**Summary of defect formation energy and density of states near the Fermi level for tungsten vacancies**

For 14 tungsten vacancies we calculated the defect formation energy and density of states near the Fermi level with PBEsol in Quantum ESPRESSO 7.5. The values are set out in the following table.

```
crystal	crystal structure	defect	defect formation energy (eV)	DOS within 0.4 eV of the Fermi level (states/eV per atom)
WSi2	I4/mmm	W vacancy, −0.5% biaxial strain in the (001) plane, cell of 26 atoms	3.4	0.167
WMoSi4	C2/m	W vacancy, cell of 35 atoms	3.3	0.130
W3Mo5	C2/m	W vacancy (next to 5 Mo and 3 W), cell of 31 atoms	3.3	0.585
W2B	I4/mcm	W vacancy, cell of 23 atoms	2.9	0.491
TaCoW2	F-43m	W vacancy (next to 4 Co and 4 W), cell of 31 atoms	2.6	0.802
WSiC2	P6_3mc	W vacancy, cell of 31 atoms	2.6	0.318
ZrHf2W3N6	P-6	W vacancy (6-fold site), cell of 35 atoms	2.6	0.175
WMoC	P3m1	W vacancy, cell of 26 atoms	2.4	0.448
TiWN2	P-3m1	W vacancy, cell of 35 atoms	2.0	0.365
TiWSi2	Pmm2	W vacancy, cell of 31 atoms	1.8	0.516
WMoN2	P3m1	W vacancy (site 2 of 2), cell of 31 atoms	-0.8	0.362
W3Mo2N5	P-6m2	W vacancy (site 2 of 2), cell of 39 atoms	-1.4	0.460
TaWN2	Imm2	W vacancy, cell of 31 atoms	-1.7	0.225
WN	P6_3/mmc	W vacancy (site 2 of 2), cell of 31 atoms	-2.1	0.317
```

No clear trend links density of states near the Fermi level with defect formation energy across these crystals. The W vacancy in TiWN2 and the W vacancy in WMoN2 are almost level on density of states near the Fermi level, at 0.365 states/eV per atom and 0.362 states/eV per atom, yet the defect formation energy is 2.0 eV for the one and -0.8 eV for the other.